Films that contain nickel: mean nearest-neighbour distance and surface energy

Calculations with PET-MAD-S 1.6 in UPET provide the mean nearest-neighbour distance and surface energy of the 14 films that contain nickel shown in the table below.

```
crystal          crystal structure    film  mean nearest-neighbour distance (Å)  surface energy (J/m²)
HfGaNi(10-10)                P-62m  17.6 Å                                 2.53                    2.4
YNi2B2C(100)                I4/mmm   7.1 Å                                 1.83                    2.3
CoNiGe2(010)                Pmc2_1  11.9 Å                                 2.30                    2.1
NiCu(101)                   P4/mmm   8.0 Å                                 2.43                    2.0
AlNi(110)                CsCl type   4.1 Å                                 2.45                    1.8
Co2NiSi6(11-20)              P-3m1   5.6 Å                                 2.28                    1.8
Sc2InNi2(100)               P4/mbm   7.1 Å                                 2.56                    1.6
LaNi2Si(11-20)                R-3m   6.0 Å                                 2.43                    1.5
CoNiSi4(101)                P4/mmm   6.2 Å                                 2.28                    1.5
NiSb2(001)                    Pnnm  11.7 Å                                 2.49                    1.0
NiPtSi2(110)                  P4mm   4.6 Å                                 2.34                    0.8
NiO2(110)                     I4/m  13.3 Å                                 1.84                    0.8
Ni2AuBi(110)               Heusler   8.9 Å                                 2.58                    0.5
NiS(10-10)               NiAs type   5.9 Å                                 2.30                    0.4
```

Comparing the mean nearest-neighbour distance with the surface energy across the table reveals no consistent pattern. For Co2NiSi6(11-20) and NiS(10-10) the mean nearest-neighbour distance is practically the same (2.28 Å and 2.30 Å), whereas the surface energy is not (1.8 J/m² and 0.4 J/m²).